## Volume per atom, density and formation energy across crystals of four elements

This table lists 14 crystals of four elements. For each one it gives the volume per atom, density and formation energy. All values were calculated with PBEsol in VASP.

<table>
<tr><th>crystal</th><th>volume per atom (Å³)</th><th>density (g/cm³)</th><th>formation energy (eV/atom)</th></tr>
<tr><td>Mg12BiAs6P (R-3m)</td><td>24.00</td><td>3.39</td><td>-0.39</td></tr>
<tr><td>Li2CdSi2Sn (R3m)</td><td>19.74</td><td>4.22</td><td>-0.10</td></tr>
<tr><td>K2NbBiO6 (R3)</td><td>16.17</td><td>4.89</td><td>-1.90</td></tr>
<tr><td>MgZnCd2Se4 (P3m1)</td><td>26.29</td><td>4.98</td><td>-0.73</td></tr>
<tr><td>AlIn4As3N2 (Cm)</td><td>21.52</td><td>5.70</td><td>-0.02</td></tr>
<tr><td>BeAg2SnSe4 (I-42m)</td><td>23.82</td><td>5.74</td><td>-0.31</td></tr>
<tr><td>LaY3Al4O12 (Im-3m)</td><td>10.13</td><td>5.78</td><td>-3.37</td></tr>
<tr><td>AgHgAsS3 (Cc)</td><td>21.49</td><td>6.18</td><td>-0.15</td></tr>
<tr><td>Cd4Hg2TeSe5 (P3m1)</td><td>29.47</td><td>6.45</td><td>-0.41</td></tr>
<tr><td>MnIn2PbTe4 (I-42m)</td><td>28.43</td><td>7.32</td><td>-0.10</td></tr>
<tr><td>Sn2Pb3Te4Se (Cm)</td><td>31.53</td><td>7.63</td><td>-0.36</td></tr>
<tr><td>TiNb5CN5 (P4mm)</td><td>10.41</td><td>7.90</td><td>-1.24</td></tr>
<tr><td>Fe2Co2Ni7Cu (P-4m2)</td><td>10.57</td><td>9.22</td><td>-0.02</td></tr>
<tr><td>TiNb2Co8W (P3m1)</td><td>11.91</td><td>10.33</td><td>-0.18</td></tr>
</table>

For the volume per atom, the two ends are Sn2Pb3Te4Se at 31.53 Å³ and LaY3Al4O12 at 10.13 Å³. What about the volume per atom and the density? In this table I don't see a clear link between them. The density comes from two numbers. One is the mean atomic mass, in u. The other is the volume per atom, in Å³. Divide the first by the second and multiply by 1.6605 for g/cm³.